### Results for crystals that contain caesium: formation energy, band gap, density and mean nearest-neighbour distance

The table lists formation energy, band gap, density and mean nearest-neighbour distance for 9 crystals that contain caesium, calculated with r2SCAN in VASP.

```
crystal	structure	formation energy (eV/atom)	band gap (eV)	density (g/cm³)	mean nearest-neighbour distance (Å)
CsRbI2	P-3m1	-1.8482	4.38	3.6	3.766
Cs3PtF5	P4/mbm	-2.4532	3.26	5.5	2.444
Cs4CaPb3Br12	Im-3m	-1.7830	2.84	4.4	3.166
Cs2Pb2IBr5	I4/mmm	-1.5456	1.91	4.6	3.236
Cs2SnBr6	Fm-3m	-1.5725	1.82	4.3	2.908
Cs3AgGe4	Pmmn	-0.2744	1.15	4.5	2.962
CsInMoS4	F-43m	-0.5812	0.99	2.0	2.658
CsWN2F	P4/mmm	-0.7307	0.00	8.2	2.226
CsNbSe3	cubic perovskite	-0.9666	0.00	5.6	2.794
```

In most pairs, the crystal with the larger band gap has the lower formation energy. An exception appears with Cs3AgGe4 (band gap 1.15 eV, formation energy -0.2744 eV/atom) and CsNbSe3 (band gap 0.00 eV, formation energy -0.9666 eV/atom): the crystal with the larger band gap, Cs3AgGe4, has the higher formation energy.